Formation energy, density, effective hole mass and mean nearest-neighbour distance computed for crystals that contain arsenic

Below are the formation energy, density, effective hole mass and mean nearest-neighbour distance of 8 crystals that contain arsenic. The calculations used PBE+D3 as implemented in CP2K.

| crystal | formation energy (eV/atom) | density (g/cm³) | hole mass (mₑ) | mean nearest-neighbour distance (Å) |
|---|---|---|---|---|
| Al2SbAs (P-4m2) | −0.3032 | 3.94 | 0.2 | 2.55 |
| Al3InSb2AsP (Cm) | −0.2713 | 4.20 | 0.2 | 2.51 |
| AlIn2AsP2 (Cm) | −0.3519 | 4.36 | 0.1 | 2.48 |
| Al4SbAs2P (Cm) | −0.3983 | 3.56 | 0.2 | 2.44 |
| Al5InAs2P4 (Cm) | −0.5247 | 3.25 | 0.3 | 2.41 |
| Al3AsP2 (Cm) | −0.6037 | 2.81 | 0.3 | 2.39 |
| As4S3O3 (C2) | −0.5737 | 3.48 | 1.7 | 1.99 |
| Ba3Zn3As2TeO14 (P321) | −1.8034 | 5.07 | 3.9 | 1.94 |

The formation energy and the mean nearest-neighbour distance tend to rise together: a higher formation energy usually comes with a larger mean nearest-neighbour distance. The tendency does not hold for Al3InSb2AsP and Al2SbAs. Although Al3InSb2AsP has a higher formation energy (−0.2713 eV/atom against −0.3032 eV/atom), its mean nearest-neighbour distance of 2.51 Å is smaller than the 2.55 Å of Al2SbAs. The mean nearest-neighbour distance is largest for Al2SbAs, at 2.55 Å, and smallest for Ba3Zn3As2TeO14, at 1.94 Å.